We calculated the electron affinity, mean nearest-neighbour distance, minimum direct gap and ionisation energy of 6 films that contain carbon. The method was HSE06, and the program was the unnamed code. The results are in the table.

| crystal | crystal structure | film | electron affinity (eV) | mean nearest-neighbour distance (Å) | minimum direct gap (eV) | ionisation energy (eV) |
|---|---|---|---|---|---|---|
| Mg2C(111) | antifluorite | 15.7 Å | 1.798 | 2.3429 | 1.5 | 3.3 |
| SrB2C2(100) | I4/mcm | 10.8 Å | 3.012 | 1.7388 | 2.2 | 4.8 |
| Hf2CN4(11-20) | P-3m1 | 5.3 Å | 2.890 | 1.6974 | 2.9 | 5.4 |
| CdCN2(11-20) | R-3m | 8.8 Å | 2.264 | 1.4854 | 3.3 | 5.6 |
| MgCN2(11-20) | P6_3/mmc | 4.9 Å | 1.796 | 1.4276 | 4.0 | 5.7 |
| ZnCN2(110) | I-42d | 9.3 Å | 2.351 | 1.3942 | 4.9 | 6.9 |

We sorted the table by minimum direct gap and then by mean nearest-neighbour distance. The second order was the first one reversed. Mg2C(111) had the largest mean nearest-neighbour distance in the table, 2.3429 Å. ZnCN2(110) had the smallest, 1.3942 Å.